Calculated maximum shift of a host atom, outward shift of the neighbours and defect formation energy for point defects in crystals that contain hafnium

Here are 9 point defects in crystals that contain hafnium, and for each one we've got the maximum shift of a host atom, outward shift of the neighbours and defect formation energy, computed with MACE-MPA-0 using MACE 0.3.16.

```
crystal    crystal structure                                      defect  max. shift of a host atom (Å)  mean outward shift of neighbours (Å)  defect formation energy (eV)
ZrHf2TiO8                 Pm  Hf vacancy (site 1 of 2), cell of 23 atoms                            1.3                                  0.27                          14.4
Hf2Ti6CN7             I4/mmm   N vacancy (site 1 of 3), cell of 31 atoms                            0.1                                  0.06                           3.1
HfTi3CN3              P4/mmm                 C vacancy, cell of 31 atoms                            0.1                                  0.07                           1.5
ZrHf3N4                 Cmmm  Hf vacancy (site 1 of 2), cell of 31 atoms                            0.1                                  0.08                           2.2
Zr4HfCN4                  Cm   N vacancy (site 4 of 4), cell of 29 atoms                            0.1                                  0.05                           3.4
HfTi2MoC4               P2/m         Hf-on-Mo antisite, cell of 32 atoms                            0.0                                  0.05                          -1.8
Hf2Ta3C5                R-3m         Ta-on-Hf antisite, cell of 30 atoms                            0.0                                 -0.03                           0.9
HfNbC2                P4/mmm         Hf-on-Nb antisite, cell of 32 atoms                            0.0                                  0.02                          -0.9
ZrHfC2                  R-3m         Zr-on-Hf antisite, cell of 28 atoms                            0.0                                  0.02                           0.3
```

Of all the crystals listed, the Hf vacancy in ZrHf2TiO8 comes out with the highest defect formation energy, 14.4 eV, while the Hf-on-Mo antisite in HfTi2MoC4 has the lowest, -1.8 eV. There's a general trend here: the higher the defect formation energy, the larger the maximum shift of a host atom, more or less. If you split off the 4 crystals that contain zirconium, their average defect formation energy is 5.1 eV, compared with 0.6 eV for the others. The defect energies are for neutral defects, with atoms exchanged with the pure elements.